**Mean nearest-neighbour distance, band gap and density of states near the Fermi level of crystals that contain hafnium**

The mean nearest-neighbour distance, band gap and density of states near the Fermi level given here for 10 crystals that contain hafnium are calculated values (optB88-vdW, SIESTA). Mean atomic masses were computed from the formula of each crystal and are not results of the calculations.

| crystal | structure | mean nearest-neighbour distance (Å) | band gap (eV) | DOS within 0.2 eV of the Fermi level (states/eV per atom) | mean atomic mass (u) |
|---|---|---|---|---|---|
| HfIr3 | Cu3Au type | 2.807 | 0.000 | 0.7 | 188.79 |
| HfPd | CsCl type | 2.871 | 0.000 | 0.9 | 142.46 |
| HfGaCo | P-62m | 2.565 | 0.000 | 0.7 | 102.38 |
| HfTaC2 | P-6m2 | 2.180 | 0.000 | 0.3 | 95.87 |
| HfC | P3m1 | 2.058 | 0.000 | 0.3 | 95.25 |
| HfNbSiGe | P2_1/m | 2.602 | 0.000 | 0.5 | 93.03 |
| HfGa5Co | P4/mmm | 2.582 | 0.000 | 0.4 | 83.72 |
| HfMnB | P-62m | 2.362 | 0.000 | 0.6 | 81.41 |
| Hf3TiN4 | R-3m | 2.236 | 0.000 | 0.3 | 79.92 |
| ZrHfNi4Si4 | Cmmm | 2.401 | 0.000 | 0.5 | 61.68 |

Among the listed crystals, the mean nearest-neighbour distance is largest for HfPd (2.871 Å) and smallest for HfC (2.058 Å). For most pairs of crystals in the table, the one with the higher density of states near the Fermi level also has the larger mean nearest-neighbour distance. Compared with HfGa5Co, HfMnB has a higher density of states near the Fermi level (0.6 states/eV per atom against 0.4 states/eV per atom) and nevertheless a smaller mean nearest-neighbour distance (2.362 Å against 2.582 Å).